## Calculated density, band gap and mean nearest-neighbour distance of crystals that contain gallium

The table lists the density, band gap and mean nearest-neighbour distance of 13 crystals that contain gallium, calculated with PBE in VASP 6.6.1.

| crystal | structure | density (g/cm³) | band gap (eV) | mean nearest-neighbour distance (Å) |
|---|---|---|---|---|
| Al2GaIn5P8 | Amm2 | 4.06 | 1.040 | 2.448 |
| GaInP2 | Pca2_1 | 4.36 | 0.980 | 2.430 |
| MnZnGaCoN | Pmmm | 7.20 | 0.000 | 2.103 |
| AlGa3S6 | Cm | 3.62 | 1.135 | 2.326 |
| Al3Ga2Sb5 | Cm | 4.57 | 0.582 | 2.694 |
| GaIn4Sb5 | Imm2 | 5.38 | 0.000 | 2.802 |
| AlGaBiP | P1 | 5.26 | 0.000 | 2.497 |
| Mg2GaInO5 | P6_3/mmc | 4.76 | 1.988 | 1.996 |
| Ga2In3P5 | Imm2 | 4.40 | 0.692 | 2.454 |
| Al2GaInSe6 | R3 | 5.20 | 0.000 | 2.579 |
| GaIn4Sb5 | R3m | 5.36 | 0.000 | 2.817 |
| NaGaO2 | Pna2_1 | 3.77 | 2.838 | 1.980 |
| Al2Ga4Bi3P3 | P-4m2 | 5.49 | 0.000 | 2.526 |

As a tendency, the density is lower for the crystals with a larger band gap. The tendency fails for Mg2GaInO5 and GaInP2. Although Mg2GaInO5 has the larger band gap, 1.988 eV against 0.980 eV, its density of 4.76 g/cm³ is higher than the 4.36 g/cm³ of GaInP2. The density ranges from 3.62 g/cm³ for AlGa3S6 to 7.20 g/cm³ for MnZnGaCoN.

Not all of these crystals are necessarily accessible in practice. The calculations do not address this, and some structures are purely hypothetical.